# Table of distance to the site's neighbours and maximum gap near the Fermi level for point defects in crystals that contain gallium

For 10 point defects in crystals that contain gallium, the table gives the distance to the site's neighbours and maximum gap near the Fermi level as calculated with PBE+D3(BJ) in VASP.

| crystal | crystal structure | defect | mean distance to neighbours (Å) | max. gap near the Fermi level (eV) |
|---|---|---|---|---|
| Ga3P3H2 | R3m | As-doped, cell of 32 atoms | 1.52 | 1.42 |
| Ga4TeSe2S | P3m1 | P-doped, cell of 32 atoms | 2.32 | 0.34 |
| GaIn3Se3S | P3m1 | Si-doped, cell of 32 atoms | 2.45 | 0.39 |
| GaInSe2 | P-6m2 | Al-doped, cell of 32 atoms | 2.47 | 0.48 |
| Ga2SeS | R3m | 12.5% Cd | 2.54 | 0.60 |
| Ga2In2Se3S | P3m1 | 12.5% Cd | 2.61 | 0.47 |
| Ga2TeSe | R3m | Cl-doped, −0.5% biaxial strain in the (0001) plane, cell of 28 atoms | 2.62 | 0.38 |
| Ga3InSe2S2 | P3m1 | Sn-doped, cell of 32 atoms | 2.62 | 0.33 |
| GaInSeS | Cm | Sb-doped, cell of 36 atoms | 2.81 | 0.49 |
| GaInTeSe | R3m | 25% I, −1.5% biaxial strain in the (0001) plane | 2.84 | 0.50 |

GaInTeSe with 25% I has the largest distance to the site's neighbours in the table, 2.84 Å, and As-doped Ga3P3H2 has the smallest distance to the site's neighbours, 1.52 Å. Knowing the distance to the site's neighbours of a crystal in this table tells us little about its maximum gap near the Fermi level. The mean distance to the site's neighbours comes to 2.63 Å for the 6 crystals that contain indium, against 2.25 Å for the rest.